Computed gap between filled and empty levels and maximum atomic spin moment for chlorine-doped crystals that contain sulfur

For 10 chlorine-doped crystals that contain sulfur, the gap between filled and empty levels and maximum atomic spin moment were calculated with r2SCAN in VASP and are given below.

```
crystal    crystal structure                      defect  gap between filled and empty levels (eV)  max. spin moment of an atom (μB)
ZnCu2GeS4             Pmn2_1  Cl-doped, cell of 32 atoms                                       0.4                             0.213
Cu2SiS3               Cmc2_1  Cl-doped, cell of 36 atoms                                       0.6                             0.198
Na4SeSO8                F222  Cl-doped, cell of 28 atoms                                       1.0                             0.211
ZnGa2S4                  I-4  Cl-doped, cell of 35 atoms                                       0.6                             0.324
FeS2                    Pnnm  Cl-doped, cell of 24 atoms                                       0.5                             0.295
MgCu2SiS4             Pmn2_1  Cl-doped, cell of 32 atoms                                       1.1                             0.271
RuS2                    Pa-3  Cl-doped, cell of 24 atoms                                       0.0                             0.311
VAg3Se3S                 R3m  Cl-doped, cell of 32 atoms                                       0.0                             1.279
Li3NbS4                P-43m  Cl-doped, cell of 32 atoms                                       0.0                             0.651
HfTiS4                    Pc  Cl-doped, cell of 24 atoms                                       0.1                             0.742
```

Across the table, the maximum atomic spin moment largely falls as the gap between filled and empty levels rises. Compare Cl-doped ZnGa2S4 and Cl-doped ZnCu2GeS4: gap between filled and empty levels 0.6 eV and 0.4 eV, maximum atomic spin moment 0.324 μB and 0.213 μB. Despite the larger gap between filled and empty levels, Cl-doped ZnGa2S4 has the larger maximum atomic spin moment. Likewise, Cl-doped MgCu2SiS4 has a larger gap between filled and empty levels than Cl-doped Cu2SiS3 (1.1 eV vs. 0.6 eV) but the larger maximum atomic spin moment of the two (0.271 μB vs. 0.198 μB). Crystals that contain copper, 3 in total, average 0.7 eV in gap between filled and empty levels. The remaining crystals average 0.3 eV.